Calculated values of density and volume per atom are given for 16 crystals of space group Pmn2_1. All calculations were carried out in CP2K 2026.2 at the PBE+D3(BJ) level.

\begin{tabular}{lrr}
\hline
crystal & density (g/cm³) & volume per atom (Å³) \\
\hline
CuAgAs2Te2 & 5.96 & 26.75 \\
SnO & 5.93 & 18.85 \\
In2PN & 5.61 & 20.31 \\
Sb2SeSI2 & 5.57 & 30.24 \\
Zn2TeSe & 5.46 & 25.66 \\
CaPbH4 & 5.45 & 12.77 \\
Cd2SeS & 5.12 & 27.24 \\
In2AsP & 5.11 & 27.27 \\
CuAgAs2S2 & 5.06 & 21.07 \\
LiAgF2 & 4.85 & 13.09 \\
CuSbCl2F2 & 4.63 & 17.58 \\
Cu3AsS4 & 4.52 & 18.09 \\
Si2SnC & 4.35 & 17.84 \\
MgZnO2 & 4.15 & 12.18 \\
Si2GeC & 3.77 & 15.50 \\
AlHO2 & 3.52 & 7.07 \\
\hline
\end{tabular}

At the upper end of the range of volume per atom lies Sb2SeSI2 with 30.24 Å³. At the lower end lies AlHO2 with 7.07 Å³. The density and the volume per atom largely increase together: the larger the volume per atom, the higher the density in most cases.

An exception to this tendency is In2AsP: its volume per atom is larger than that of SnO (27.27 Å³ against 18.85 Å³), yet its density is lower (5.11 g/cm³ against 5.93 g/cm³). In this workflow, density is taken as mean atomic mass over volume per atom. A factor of 1.6605 converts u per Å³ into g/cm³. Averaged over the 3 crystals that contain selenium, the volume per atom is 27.71 Å³. For the other crystals the average is 17.57 Å³.